Calculations with MACE-MPA-0+D3(BJ) in MACE 0.3.16 were made for 7 crystals that contain rubidium, and the mean nearest-neighbour distance, transverse speed of sound and elastic constant C44 obtained from them are listed below.

| crystal | structure | mean nearest-neighbour distance (Å) | transverse speed of sound (km/s) | C44 (GPa) |
|---|---|---|---|---|
| RbLiNb2O6 | R3 | 2.0115 | 2.32 | 11 |
| RbF | rock salt | 2.8196 | 1.87 | 9 |
| Rb2MnF6 | Fm-3m | 2.1168 | 1.77 | 12 |
| RbKSn2O3 | R-3m | 2.3551 | 2.07 | 12 |
| Rb3AuO2 | R-3c | 2.4613 | 1.34 | 10 |
| RbPbI3 | cubic perovskite | 3.4105 | 1.20 | 3 |
| RbLiTa2O6 | Fm-3m | 2.1644 | 4.02 | 91 |

The values of the mean nearest-neighbour distance spanned the range between RbLiNb2O6, with 2.0115 Å, and RbPbI3, with 3.4105 Å. In most cases, a crystal with a higher elastic constant C44 than another had a smaller mean nearest-neighbour distance. One exception was RbLiTa2O6: its elastic constant C44 was higher than that of RbLiNb2O6 (91 GPa against 11 GPa), yet its mean nearest-neighbour distance, 2.1644 Å, was larger than the 2.0115 Å of RbLiNb2O6.